# Computed density and mean nearest-neighbour distance for crystals of space group P4/mmm that contain oxygen

We calculated the density and mean nearest-neighbour distance of 9 crystals of space group P4/mmm that contain oxygen with CHGNet 0.3.0 as implemented in the chgnet package, and the table that follows reports the values obtained. The mean atomic mass in the table is not a result of the calculations but follows directly from the chemical formula.

```
crystal	density (g/cm³)	mean nearest-neighbour distance (Å)	mean atomic mass (u)
LaScAl2O6	5.357	1.9989	33.38
Ca2VGeO6	4.458	2.0503	29.97
Ca2TiNbO6	4.164	2.1120	31.69
VRuBi2O6	8.884	2.1193	66.60
ScPb2SbO6	8.145	2.1829	67.71
SrCaSn2O6	5.585	2.2139	46.11
ZrNbPb2O6	8.003	2.2224	69.45
Ba2YTaO6	6.778	2.2384	64.05
Sr3ZrHf2O9	6.563	2.2475	57.00
```

Crystals with a higher density tend to have a higher mean atomic mass as well, although the trend is not strict. One pair that departs from this trend is VRuBi2O6 and ZrNbPb2O6. Although the density of VRuBi2O6 is higher (8.884 g/cm³ compared with 8.003 g/cm³), its mean atomic mass of 66.60 u is lower than the 69.45 u found for ZrNbPb2O6. Even with its heavier atoms, ZrNbPb2O6 ends up less dense than VRuBi2O6. The volume per atom of ZrNbPb2O6 is 14.410 Å³, compared with 12.447 Å³ for VRuBi2O6, and as density equals mean atomic mass divided by volume per atom, this explains the difference.